## Calculated lattice parameters a for crystals of space group P3m1

Listed are 10 crystals of space group P3m1 with their lattice parameters a, as calculated in GPAW with PBE+D3(BJ). The mean atomic mass needed no calculation beyond the formula.

```
crystal,mean atomic mass (u),a (Å)
GaTlTeSe,120.17,4.09
Hf3TiTe4Se4,117.47,3.74
ZnHgAsI,116.95,4.23
NbWTe2SeS,107.16,3.42
NbW3Se6S2,98.53,3.28
TiMoTeSe3,84.72,3.42
HfSnSeS3,78.73,3.67
Nb3ReSe4S4,75.75,3.34
TiSn2SeS5,58.28,3.60
VSeS,53.99,3.22
```

Where the lattice parameter a was larger, the mean atomic mass was mostly higher too. The comparison of TiSn2SeS5 with NbW3Se6S2 ran the other way. With 3.60 Å against 3.28 Å, TiSn2SeS5 had the larger lattice parameter a, yet its mean atomic mass of 58.28 u was lower than the 98.53 u of NbW3Se6S2. A further case was recorded for HfSnSeS3 and NbWTe2SeS. Of the two, HfSnSeS3 had the larger lattice parameter a, at 3.67 Å against 3.42 Å. Its mean atomic mass, however, was lower: 78.73 u for HfSnSeS3 against 107.16 u for NbWTe2SeS. In lattice parameter a, the table spanned 3.22 Å (VSeS) to 4.23 Å (ZnHgAsI). Averaged over the 6 crystals that contain sulfur, the lattice parameter a was 3.42 Å. For the rest it was 3.87 Å. The calculations did not settle whether all of these crystals can be made, and some have never been made.